Drude plasma energy and c-axis phonon-limited resistivity at 300 K of crystals of space group P-6m2: calculated values

This exercise uses calculated data for 9 crystals of space group P-6m2. The table gives Drude plasma energy and c-axis phonon-limited resistivity at 300 K, obtained with PBEsol in the unnamed plane-wave code.

```
crystal  Drude plasma energy (eV)  c-axis phonon-limited resistivity at 300 K (μΩ cm)
ZrMoN2                        3.4                                                  96
BaAlSi                        3.4                                                 210
TiWC2                         4.0                                                 107
SrAlSi                        4.0                                                 105
TiAl2Cu                       4.2                                                  95
VWN2                          5.4                                                  11
Rh3Mo                         6.2                                                  26
Ru5Mo                         7.2                                                  15
CuPt3                         7.4                                                  12
```

We now average the Drude plasma energy over two groups. For the 3 crystals that contain aluminium, the mean is 3.9 eV. For all others it is 5.6 eV. Compare any two crystals in the table. In most cases, the one with the higher c-axis phonon-limited resistivity at 300 K has the lower Drude plasma energy. An example against the trend is TiWC2 compared with ZrMoN2. With 107 μΩ cm against 96 μΩ cm, TiWC2 has the higher c-axis phonon-limited resistivity at 300 K. Its Drude plasma energy, however, is higher: 4.0 eV against 3.4 eV.